For 11 crystals that contain magnesium, elastic constant C12, elastic constant C33 and Young's modulus were calculated with PBE in Quantum ESPRESSO 7.5 and are given in the table.

```
crystal    structure  C12 (GPa)  C33 (GPa)  Young's modulus (GPa)
Mg4ZnO5         I4/m      87.12     261.79                  256.4
MgB2          P6/mmm      52.49     257.23                  282.4
Mg3ZnO4       P4/mmm      52.76     255.73                  248.4
MgZnCdO3        P3m1      77.87     192.98                   82.8
MgMnO2          P3m1      92.50     163.12                   91.5
Mg4ZnS5         I4/m      45.68     138.77                  123.2
MgZn2CdS4       P3m1      47.18     111.62                   62.2
Mg3HgSeS3       P3m1      42.26      82.77                   46.2
MgCdSeS         P3m1      39.98      78.89                   44.4
Y2MgTe4        P-6m2      35.59      74.51                   12.7
BaMg2Bi2       P-3m1      18.07      55.52                   50.7
```

Where the Young's modulus was higher, the elastic constant C33 was mostly higher too. Against this tendency, Mg4ZnS5 had a higher Young's modulus than MgZnCdO3 (123.2 GPa and 82.8 GPa) but a lower elastic constant C33 (138.77 GPa and 192.98 GPa). The elastic constant C33 ranged from 55.52 GPa for BaMg2Bi2 to 261.79 GPa for Mg4ZnO5. Of the crystals listed, 4 contain oxygen. Their mean elastic constant C33 was 218.41 GPa, that of the others 114.19 GPa.